## Outward shift of the neighbours and density of states near the Fermi level of selenium vacancies in crystals that contain selenium

I calculated the outward shift of the neighbours and density of states near the Fermi level of 9 selenium vacancies in crystals that contain selenium with PBE+D3(BJ), running GPAW, and set out the values in the table below.

```
crystal    crystal structure                                                                                defect  mean outward shift of neighbours (Å)  DOS within 0.4 eV of the Fermi level (states/eV per atom)
GeSeS                   P3m1                                            Se vacancy (site 1 of 2), cell of 23 atoms                                  0.09                                                       0.24
NbWSe2S2                P3m1                                           Se vacancy (next to 3 Nb), cell of 23 atoms                                  0.13                                                       0.26
NbWSe4                 P-6m2                                           Se vacancy (next to 3 Nb), cell of 23 atoms                                  0.16                                                       0.28
TiMoSe4                P-6m2                                           Se vacancy (next to 3 Ti), cell of 23 atoms                                  0.25                                                       0.30
Hf2TeSe2S               P3m1                                            Se vacancy (site 1 of 2), cell of 23 atoms                                  0.01                                                       0.34
TaWMo2Se8               Pmm2                                            Se vacancy (site 1 of 4), cell of 23 atoms                                 −0.03                                                       0.36
TiSe2              CdI2 type                                                          Se vacancy, cell of 26 atoms                                  0.28                                                       0.41
TaMoSe2S2              P-6m2                                                          Se vacancy, cell of 23 atoms                                 −0.05                                                       0.44
TaVSe4                 P-6m2  Se vacancy (next to 3 V), −0.8% biaxial strain in the (0001) plane, cell of 23 atoms                                  0.26                                                       0.60
```

The largest outward shift of the neighbours in the table belongs to the Se vacancy in TiSe2 and the smallest to the Se vacancy in TaMoSe2S2. For these crystals, density of states near the Fermi level and outward shift of the neighbours seem to vary independently of one another. Averaged over the 4 crystals that contain sulfur, the outward shift of the neighbours is 0.04 Å. For the remaining crystals the mean is 0.18 Å.